**Crystals that contain selenium: effective electron mass, volume per atom, density and formation energy**

The table lists effective electron mass, volume per atom, density and formation energy for 9 crystals that contain selenium, calculated with PBE+D3(BJ) in VASP 6.6.1.

\begin{tabular}{lrrrr}
\hline
crystal & electron mass (mₑ) & volume per atom (Å³) & density (g/cm³) & formation energy (eV/atom) \\
\hline
Mo2TeSeS2 (Pm) & 0.703 & 19.6 & 6.5 & -0.72 \\
WSeS (P-3m1) & 0.498 & 18.6 & 8.8 & -0.74 \\
Al8Te2Se3S3 (P3m1) & 0.493 & 24.6 & 3.4 & -0.61 \\
HfPtSe3S (Cm) & 0.474 & 21.7 & 8.2 & -0.86 \\
ZrSn2Se5S (P3m1) & 0.442 & 24.8 & 5.6 & -0.74 \\
Ga3Se2S (Cm) & 0.138 & 23.4 & 4.7 & -0.61 \\
Ga4Se3S (R3m) & 0.136 & 23.6 & 4.8 & -0.59 \\
Ga4TeSe2S (P3m1) & 0.113 & 24.9 & 5.0 & -0.50 \\
GaIn2Se3 (Cm) & 0.070 & 27.6 & 5.4 & -0.49 \\
\hline
\end{tabular}

The effective electron mass ranges from 0.070 mₑ for GaIn2Se3 to 0.703 mₑ for Mo2TeSeS2. On the whole, the volume per atom is smaller where the effective electron mass is larger.

The trend does not hold for Al8Te2Se3S3 and Ga3Se2S. Al8Te2Se3S3 has the larger effective electron mass, 0.493 mₑ against 0.138 mₑ, but its volume per atom is larger, 24.6 Å³ against 23.4 Å³. The effective electron mass hardly separates WSeS (0.498 mₑ) from Al8Te2Se3S3 (0.493 mₑ), while the volume per atom does, at 18.6 Å³ and 24.6 Å³.